# Calculated densities of states near the Fermi level of crystals that contain palladium

The densities of states near the Fermi level given here for 10 crystals that contain palladium come from AM05 calculations in SIESTA. The crystal structures were relaxed beforehand with PBEsol. Mean atomic mass is derived from composition and is not a calculated result.

```json
[
  {"crystal": "Pd4Pt", "structure": "R-3m", "mean atomic mass (u)": 124, "DOS within 0.2 eV of the Fermi level (states/eV per atom)": 1.999},
  {"crystal": "PdPtGe2", "structure": "Pmc2_1", "mean atomic mass (u)": 112, "DOS within 0.2 eV of the Fermi level (states/eV per atom)": 0.243},
  {"crystal": "PdPt2RuSi2Ge2", "structure": "Pm", "mean atomic mass (u)": 100, "DOS within 0.2 eV of the Fermi level (states/eV per atom)": 0.306},
  {"crystal": "CoPdPt2Si2Ge2", "structure": "Pm", "mean atomic mass (u)": 95, "DOS within 0.2 eV of the Fermi level (states/eV per atom)": 0.295},
  {"crystal": "NiPdPt2Si2Ge2", "structure": "Pm", "mean atomic mass (u)": 95, "DOS within 0.2 eV of the Fermi level (states/eV per atom)": 0.291},
  {"crystal": "CdPdSi", "structure": "Fmmm", "mean atomic mass (u)": 82, "DOS within 0.2 eV of the Fermi level (states/eV per atom)": 0.334},
  {"crystal": "TiPdGe", "structure": "P-62m", "mean atomic mass (u)": 76, "DOS within 0.2 eV of the Fermi level (states/eV per atom)": 0.479},
  {"crystal": "ScZnPd", "structure": "Cmcm", "mean atomic mass (u)": 72, "DOS within 0.2 eV of the Fermi level (states/eV per atom)": 0.595},
  {"crystal": "La2PdO4", "structure": "I4/mmm", "mean atomic mass (u)": 64, "DOS within 0.2 eV of the Fermi level (states/eV per atom)": 0.274},
  {"crystal": "TiPdSi2", "structure": "Pmc2_1", "mean atomic mass (u)": 53, "DOS within 0.2 eV of the Fermi level (states/eV per atom)": 0.428}
]
```

Pd4Pt has the highest density of states near the Fermi level in the table (1.999 states/eV per atom), PdPtGe2 the lowest density of states near the Fermi level (0.243 states/eV per atom). Knowing the density of states near the Fermi level says little here about the mean atomic mass.